### Crystals of space group P3m1 that contain selenium: lattice parameter a and minimum direct gap

We calculated the lattice parameter a and minimum direct gap of 11 crystals of space group P3m1 that contain selenium with RPBE. The runs were done in SIESTA. The table shows the results. Note on the mean atomic mass: it is taken from the formula. It was not calculated.

```
crystal       a (Å)  mean atomic mass (u)  minimum direct gap (eV)
MgCdSeS        4.29                  61.9                    1.463
ZnBe2Cd3Se5S   4.07                  70.6                    0.814
BeCd3Se2S2     4.12                  71.0                    1.187
MgCd3Se2S2     4.31                  72.9                    1.224
Mg2ZnCd3Se5S   4.32                  73.2                    1.055
MgCdSe2        4.37                  73.7                    1.479
ZnCd3Se2S2     4.25                  78.1                    0.948
Cd3SnSe2S2     4.34                  84.8                    1.030
Zn2CdHgSe4     4.31                  95.0                    0.248
Cd3HgSe2S2     4.35                  95.0                    0.354
CdPbTeSe       4.84                 131.5                    1.338
```

The lattice parameter a is largest for CdPbTeSe (4.84 Å) and smallest for ZnBe2Cd3Se5S (4.07 Å). The mean atomic mass and the lattice parameter a tend to rise together. A higher mean atomic mass mostly goes with a larger lattice parameter a. Compare Zn2CdHgSe4 and MgCdSe2. Zn2CdHgSe4 has a higher mean atomic mass, 95.0 u against 73.7 u. Yet its lattice parameter a is smaller, 4.31 Å against 4.37 Å.